The table lists the elastic constant C44, elastic constant C12, elastic constant C11 and volume per atom of 9 crystals with the zinc-blende structure, as calculated with MACE-MPA-0 in MACE.

```
crystal	C44 (GPa)	C12 (GPa)	C11 (GPa)	volume per atom (Å³)
ZrC	64.49	152	218	16.327
BSb	74.18	110	199	18.623
AlAs	48.63	71	115	23.375
GaGe	14.87	38	48	24.313
CuI	19.34	33	49	28.159
GaSb	35.92	39	69	29.837
AlSb	32.43	42	76	29.913
CdSe	18.96	34	48	30.297
InSb	25.43	34	52	36.123
```

InSb has the largest volume per atom of the table, 36.123 Å³, and ZrC the smallest, 16.327 Å³. The elastic constant C12 mostly decreases as the volume per atom increases. An exception is AlSb: its volume per atom is larger than that of GaGe (29.913 Å³ against 24.313 Å³), yet its elastic constant C12 is higher (42 GPa against 38 GPa). Along BSb 18.623 Å³, AlSb 29.913 Å³, GaSb 29.837 Å³, InSb 36.123 Å³, where only one element changes down a group, the volume per atom shows no steady trend.